**Computed band gaps for a set of crystals of space group R3m that contain selenium**

This table contains calculated band gaps for 7 crystals of space group R3m that contain selenium. Method: TPSS. Code: VASP 6.6.1. All calculations use structures previously relaxed with r2SCAN. The mean atomic mass is fixed by the formula and does not depend on the calculations.

```json
[
  {"crystal": "SnPbTeSe", "mean atomic mass (u)": 133.1, "band gap (eV)": 0.221},
  {"crystal": "Cd2SnPb2Se5", "mean atomic mass (u)": 115.3, "band gap (eV)": 0.347},
  {"crystal": "Cd4Te3Se", "mean atomic mass (u)": 113.9, "band gap (eV)": 0.547},
  {"crystal": "Cd8Se5S3", "mean atomic mass (u)": 86.9, "band gap (eV)": 0.804},
  {"crystal": "Zn2Cd3Se5", "mean atomic mass (u)": 86.3, "band gap (eV)": 0.817},
  {"crystal": "Zn8Se5S3", "mean atomic mass (u)": 63.4, "band gap (eV)": 1.570},
  {"crystal": "Mg8Se5S3", "mean atomic mass (u)": 42.8, "band gap (eV)": 2.921}
]
```

Of the crystals listed, Mg8Se5S3 has the largest band gap (2.921 eV) and SnPbTeSe the smallest (0.221 eV). The order of the crystals by mean atomic mass is that by band gap reversed, in every position. Mean band gap: 1.765 eV for the 3 crystals that contain sulfur, 0.483 eV for the rest.